Work function and density of states near the Fermi level of films that contain germanium

Below are work function and density of states near the Fermi level for 11 films that contain germanium. These are calculated values, obtained with r2SCAN in VASP. Structures were taken from an earlier relaxation with PBE.

```
crystal          crystal structure                     film  work function (eV)  DOS within 0.2 eV of the Fermi level (states/eV per atom)
Ni2Ge(010)                    Pnma                    3.8 Å                4.75                                                       1.11
CoPtSiGe(100)                 P2_1                    4.8 Å                4.86                                                       0.84
Ta3Si5Ge(001)                    –  13 Å, Si at the surface                4.27                                                       0.59
WMoSi2Ge2(110)                P4mm                    9.3 Å                4.31                                                       0.56
HfTiSi2Ge2(100)                 C2                    6.6 Å                4.20                                                       0.54
NiRuGe2(100)                  P2_1                    9.5 Å                4.44                                                       0.51
Pt4SiGe(010)                  C2/m                    8.0 Å                5.10                                                       0.49
LaCu2Ge2(100)               I4/mmm                    8.5 Å                3.98                                                       0.48
W3Si5Ge(010)                  Fmm2                   13.8 Å                4.29                                                       0.42
ScAuGe(11-20)               P6_3mc                    4.4 Å                4.29                                                       0.31
NiPtGe2(110)                Pmc2_1                   12.4 Å                4.81                                                       0.30
```

The work function ranges from 3.98 eV for LaCu2Ge2(100) to 5.10 eV for Pt4SiGe(010). Knowing the density of states near the Fermi level of a crystal here says little about its work function. Averaged over the 3 crystals that contain platinum, the work function is 4.92 eV. Over the remaining crystals it is 4.32 eV.